### Table of work function and density of states near the Fermi level for films with (100) faces

Calculated values, LDA in VASP: work function and density of states near the Fermi level for 7 films with (100) faces, one row per crystal. The crystal structures had been relaxed with r2SCAN before these calculations.

```json
[
  {"crystal": "YScSb(100)", "crystal structure": "P4/nmm", "film": "10.7 Å", "work function (eV)": 3.687, "DOS within 0.2 eV of the Fermi level (states/eV per atom)": 1.221},
  {"crystal": "RuO2(100)", "crystal structure": "rutile", "film": "4.5 Å", "work function (eV)": 5.745, "DOS within 0.2 eV of the Fermi level (states/eV per atom)": 0.961},
  {"crystal": "LaCo2Ge2(100)", "crystal structure": "I4/mmm", "film": "8.0 Å", "work function (eV)": 4.261, "DOS within 0.2 eV of the Fermi level (states/eV per atom)": 0.706},
  {"crystal": "CoIrSiGe(100)", "crystal structure": "P2_1", "film": "18.4 Å", "work function (eV)": 4.836, "DOS within 0.2 eV of the Fermi level (states/eV per atom)": 0.583},
  {"crystal": "SrPd2Ge2(100)", "crystal structure": "I4/mmm", "film": "8.7 Å", "work function (eV)": 4.096, "DOS within 0.2 eV of the Fermi level (states/eV per atom)": 0.571},
  {"crystal": "CaPd2Ge2(100)", "crystal structure": "I4/mmm", "film": "6.4 Å", "work function (eV)": 4.178, "DOS within 0.2 eV of the Fermi level (states/eV per atom)": 0.549},
  {"crystal": "AlCu3(100)", "crystal structure": "Pmmn", "film": "6.3 Å", "work function (eV)": 5.016, "DOS within 0.2 eV of the Fermi level (states/eV per atom)": 0.427}
]
```

There is no clear trend linking the density of states near the Fermi level to the work function across these rows.